Table of mean nearest-neighbour distance, density and formation energy for crystals of space group Pm

The following table gives mean nearest-neighbour distance, density and formation energy for 10 crystals of space group Pm, as calculated by CP2K at the LDA level. Unlike the other columns, mean atomic mass does not come from the calculations but from the formula.

```
crystal      mean nearest-neighbour distance (Å)  mean atomic mass (u)  density (g/cm³)  formation energy (eV/atom)
ZnHg3Te2Se2                               2.6041                135.04              7.7                       -0.22
AlGa4In3Sb8                               2.6581                101.53              5.6                       -0.11
Ge11Sn5                                   2.4794                 87.03              5.7                        0.08
CdSnH2O4                                  1.4269                 37.14              6.4                       -1.54
AlGa5P6                                   2.3400                 46.79              3.9                       -0.46
La3In4BiO12                               2.1882                 63.85              7.7                       -2.44
GaIn3N4                                   2.0402                 58.78              6.9                       -0.32
ScAlGa2N4                                 1.9177                 33.43              4.8                       -1.30
Si3Ge2SnN8                                1.7598                 32.88              4.7                       -0.83
Zn3CdTe4                                  2.6279                102.37              5.9                       -0.39
```

The highest formation energy in the table is that of Ge11Sn5 (0.08 eV/atom), the lowest that of La3In4BiO12 (-2.44 eV/atom). In most cases, the larger the mean nearest-neighbour distance, the higher the formation energy. La3In4BiO12 and Si3Ge2SnN8 do not follow this tendency. The mean nearest-neighbour distance of La3In4BiO12 is larger (2.1882 Å vs. 1.7598 Å), yet its formation energy is lower than that of Si3Ge2SnN8 (-2.44 eV/atom vs. -0.83 eV/atom).